This table gives volume per atom, lattice parameter b and density for 7 crystals of space group Pm that contain nitrogen. They were computed in Quantum ESPRESSO 7.5 at the PBE level.

```
crystal     volume per atom (Å³)  b (Å)  density (g/cm³)
Ta3Nb3C4N2                  12.0  2.962           10.345
Hf5GeN8                     15.5  3.501            8.220
Al2GaInN4                   12.1  3.246            5.034
Ga4AsP2N                    18.9  3.772            4.725
Sc2AlGaN4                   12.7  3.355            3.953
Al4SbPN2                    16.5  3.553            3.631
Al7GaN8                     10.8  3.139            3.573
```

- The lattice parameter b and the volume per atom tend to rise together: a larger lattice parameter b usually goes with a larger volume per atom.
- Al7GaN8 and Ta3Nb3C4N2 go against this tendency. The lattice parameter b of Al7GaN8 is larger (3.139 Å against 2.962 Å), yet its volume per atom is smaller: 10.8 Å³ against 12.0 Å³.
- Of all entries, Ga4AsP2N has the largest volume per atom (18.9 Å³) and Al7GaN8 the smallest (10.8 Å³).